The table below gives the calculated volume per atom and density of states near the Fermi level of 16 crystals that contain lanthanum, obtained with revPBE in SIESTA 5.4.2. Unlike the other columns, the mean atomic mass comes straight from the formula rather than from the calculations.

```
crystal     structure  volume per atom (Å³)  mean atomic mass (u)  DOS within 0.2 eV of the Fermi level (states/eV per atom)
LaHg        CsCl type                  29.8                 169.8                                                      1.356
LaCo2Ge2       I4/mmm                  17.8                  80.4                                                      0.991
LaBi        CsCl type                  34.7                 173.9                                                      0.990
LaPb3      Cu3Au type                  32.4                 190.1                                                      0.693
LaInPb         I4_1md                  33.8                 153.6                                                      0.643
CaLa2CrO6         R-3                  13.7                  46.6                                                      0.595
LaInBi         I4_1md                  34.5                 154.2                                                      0.541
LaGa2          P6/mmm                  24.9                  92.8                                                      0.528
LaAl4          I4/mmm                  21.5                  49.4                                                      0.505
LaNiPtSi2        I4mm                  17.9                  89.8                                                      0.461
LaInSb         I4_1md                  32.7                 125.2                                                      0.444
LaYTi2O6        Fm-3m                  12.3                  42.0                                                      0.438
LaMgAlAu        F-43m                  23.7                  96.8                                                      0.432
LaCuSbO        P4/nmm                  21.5                  85.1                                                      0.383
LaPd2As2       I4/mmm                  20.6                 100.3                                                      0.341
LaBi        rock salt                  37.8                 173.9                                                      0.144
```

At the top end, LaHg reaches a density of states near the Fermi level of 1.356 states/eV per atom, and at the bottom end LaBi (rock salt) has 0.144 states/eV per atom. We see no obvious link between mean atomic mass and density of states near the Fermi level in this set. Whether each of these crystals can actually be made is not something these calculations show. Some exist only on paper.